## Lattice parameter c, density, density of states near the Fermi level and volume per atom of crystals of space group Pm that contain silicon

The table lists the lattice parameter c, density, density of states near the Fermi level and volume per atom of 11 crystals of space group Pm that contain silicon. All values were calculated with revPBE in SIESTA 5.4.2.

| crystal | c (Å) | density (g/cm³) | DOS within 0.2 eV of the Fermi level (states/eV per atom) | volume per atom (Å³) |
|---|---|---|---|---|
| Co4Si3Ge | 6.069 | 6.627 | 0.5 | 12.297 |
| Ni4Si3Ge | 5.729 | 6.355 | 0.3 | 12.791 |
| Ni2PtRuSi4 | 6.143 | 7.990 | 0.3 | 13.661 |
| Ni2PtIrSi4 | 5.922 | 9.217 | 0.3 | 13.895 |
| Ni2PdPtSi4 | 5.949 | 7.860 | 0.3 | 14.029 |
| CoPdPt2Si4 | 6.035 | 9.507 | 0.3 | 14.581 |
| ZrTi2CoSi4 | 6.864 | 4.774 | 0.6 | 15.574 |
| HfTi3Si4 | 6.695 | 5.705 | 0.3 | 15.805 |
| ZrTi2PtSi4 | 6.997 | 6.315 | 0.6 | 16.251 |
| ZrTi3Si2Ge2 | 7.361 | 5.424 | 0.4 | 16.694 |
| ZrHf3Si2Ge2 | 7.595 | 9.408 | 0.3 | 18.270 |

When the crystals are compared, a larger volume per atom is usually matched by a larger lattice parameter c. One exception is Ni2PtIrSi4 compared with Co4Si3Ge: Ni2PtIrSi4 has the larger volume per atom of the two (13.895 Å³ against 12.297 Å³), yet its lattice parameter c is smaller (5.922 Å against 6.069 Å). At the top of the range in lattice parameter c stands ZrHf3Si2Ge2, with 7.595 Å. At the bottom stands Ni4Si3Ge, with 5.729 Å.